The density of states near the Fermi level and work function of films that contain nickel

The table below lists the density of states near the Fermi level and work function of 10 films that contain nickel, which we calculate with revPBE in Quantum ESPRESSO. Before these calculations, the crystal structures are relaxed with PBE.

| crystal | crystal structure | film | DOS within 0.2 eV of the Fermi level (states/eV per atom) | work function (eV) |
|---|---|---|---|---|
| Ni2Cu3(111) | – | 10 Å, Ni at the surface | 1.023 | 5.0 |
| Ni2SiGe(100) | Pmn2_1 | 10.2 Å | 0.399 | 4.6 |
| Ni2Ru5(110) | – | 9 Å, Ni at the surface | 1.633 | 4.5 |
| ZrNi(001) | – | 8 Å, Ni at the surface | 0.950 | 3.8 |
| NiSi(001) | – | 8 Å, Si at the surface | 0.526 | 4.4 |
| Zr2NiPt(001) | – | 8 Å, Pt at the surface | 0.906 | 4.1 |
| VNiF(11-20) | R3m | 6.6 Å | 0.951 | 3.8 |
| NiAg(11-20) | WC type | 9.6 Å | 1.155 | 4.1 |
| MnNi3(111) | Cu3Au type | 8.2 Å | 1.020 | 4.6 |
| AlCoNi(110) | half-Heusler | 9.7 Å | 1.357 | 4.4 |

Across the table, the density of states near the Fermi level gives no clear indication of the work function. The density of states near the Fermi level ranges from 0.399 states/eV per atom for Ni2SiGe(100) to 1.633 states/eV per atom for Ni2Ru5(110).